### Density and formation energy across crystals of space group P3m1 that contain selenium

What follows are the calculated density and formation energy of 6 crystals of space group P3m1 that contain selenium. The method was r2SCAN+D3(BJ), and the program was the unnamed code. The mean atomic mass comes from the formula alone, not from the calculations. Calculations like these cannot tell whether every one of these crystals can actually be made. Some of them exist only on paper.

| crystal | density (g/cm³) | mean atomic mass (u) | formation energy (eV/atom) |
|---|---|---|---|
| HfPtSe3S | 7.8 | 107 | -1.078 |
| Sc5SbTe7Se2 | 5.4 | 93 | -1.290 |
| HfSn2SeS5 | 5.2 | 73 | -0.996 |
| ZrSn2SeS5 | 4.5 | 63 | -0.995 |
| TiSn2SeS5 | 4.3 | 58 | -0.864 |
| Al8Se5S3 | 3.1 | 44 | -0.897 |

Of all the crystals here, HfPtSe3S has the highest density, at 7.8 g/cm³. Al8Se5S3 has the lowest, at 3.1 g/cm³. The order by density and the order by mean atomic mass are identical. The series TiSn2SeS5 4.3 g/cm³, ZrSn2SeS5 4.5 g/cm³, HfSn2SeS5 5.2 g/cm³ swaps one element for the next one down its group. Each swap raises the density.